This entry recorded the volume per atom, density of states near the Fermi level, density and formation energy of 8 crystals of four elements. All values were calculated at the PBE level with VASP.

```
crystal     structure  volume per atom (Å³)  DOS within 0.2 eV of the Fermi level (states/eV per atom)  density (g/cm³)  formation energy (eV/atom)
ScTiCN            R3m                10.896                                                        0.1              4.5                     -1.2711
AlGaSbN            Cm                18.993                                                        0.2              5.1                     -0.2910
Sc4AlInRu2       Pmmm                18.891                                                        0.4              5.8                     -0.5636
Ti2NbMoN4        P3m1                10.168                                                        0.6              7.0                     -1.0919
TiTaVC2           R3m                11.700                                                        0.4              8.6                     -0.6209
MnCoNiPd         Pmm2                12.823                                                        0.8              9.0                     -0.0106
NiCu2AuSn2       I4mm                17.016                                                        0.4             10.1                     -0.0841
Hf2TiCN2        P-3m1                11.314                                                        0.3             10.9                     -1.4966
```

The volume per atom ranged from 10.168 Å³ for Ti2NbMoN4 to 18.993 Å³ for AlGaSbN. The crystals with the larger volume per atom generally also had the higher formation energy.

An exception was AlGaSbN: its volume per atom of 18.993 Å³ was larger than the 12.823 Å³ of MnCoNiPd, yet its formation energy, -0.2910 eV/atom, was lower than that of MnCoNiPd, -0.0106 eV/atom. The tendency did not hold for Hf2TiCN2 and Ti2NbMoN4 either. Of the two, Hf2TiCN2 had the larger volume per atom (11.314 Å³, against 10.168 Å³ for Ti2NbMoN4), and yet the formation energy of Hf2TiCN2, -1.4966 eV/atom, was lower than the -1.0919 eV/atom of Ti2NbMoN4. Divided into the 4 crystals that contain titanium and the remaining ones, the table gave mean values of volume per atom of 11.020 Å³ and 16.931 Å³.